# Table: distance to the site's neighbours and change in volume per atom of point defects in crystals that contain tellurium

The table lists distance to the site's neighbours and change in volume per atom for 8 point defects in crystals that contain tellurium. All values were calculated with optPBE-vdW in VASP.

```
crystal      crystal structure                      defect  mean distance to neighbours (Å)  change in volume (%)
Bi3Te2S                  P-3m1  Se-doped, cell of 48 atoms                             2.94                 -0.53
CuAgHgGeTe4                I-4  Ga-doped, cell of 32 atoms                             2.68                 -0.35
Hf5Te4                    I4/m   I-doped, cell of 27 atoms                             3.02                 -0.05
Ga3CuAs2Te2              P-4m2   S-doped, cell of 32 atoms                             2.55                  0.41
Sn2Sb2Te4S               P-3m1  Br-doped, cell of 36 atoms                             3.27                  0.55
In3Te4                    R-3m  Sn-doped, cell of 28 atoms                             3.13                  0.59
HfCu2Te3                  C2/m  Zn-doped, cell of 24 atoms                             2.88                  0.83
WMo2Te4Se2               P-6m2  Sb-doped, cell of 36 atoms                             2.77                  3.06
```

Br-doped Sn2Sb2Te4S has the largest distance to the site's neighbours, at 3.27 Å. S-doped Ga3CuAs2Te2 has the smallest, at 2.55 Å. In this table, distance to the site's neighbours and change in volume per atom show no clear relation.